Results for crystals of three elements: minimum optical phonon frequency and elastic constant C12

Using SIESTA 5.4.2 at the vdW-DF-C09 level, the minimum optical phonon frequency and elastic constant C12 were computed for 14 crystals of three elements, and the table below reports them.

| crystal | min. optical phonon at Γ (cm⁻¹) | C12 (GPa) |
|---|---|---|
| Ti3NbN4 (Pm-3m) | 204 | 106.10 |
| CdAg2S2 (P-3m1) | 87 | 97.26 |
| YH2F (P4/mmm) | -229 | 4.02 |
| HfNF (half-Heusler) | 213 | 84.80 |
| Zn2AsI (R3m) | 49 | 42.52 |
| HfPtSi (half-Heusler) | 187 | 147.89 |
| Cs2ClF (P4/mbm) | 17 | 13.55 |
| Sc2Zn2S5 (P-3m1) | 51 | 43.82 |
| YGaO3 (cubic perovskite) | -152 | 111.99 |
| Sr2PbO4 (I4/mmm) | -58 | 32.21 |
| Ni2CN (P4/mmm) | -368 | 277.55 |
| LiZnP (half-Heusler) | 236 | 37.30 |
| SrInSn (P6_3/mmc) | 36 | 36.33 |
| LaScO3 (P-6m2) | 114 | 106.18 |

Sorting the table by minimum optical phonon frequency does not bring the elastic constant C12 into any recognisable order. The workflow reports imaginary phonon frequencies as negative numbers, so any negative entry in the table indicates that the structure is unstable in this form.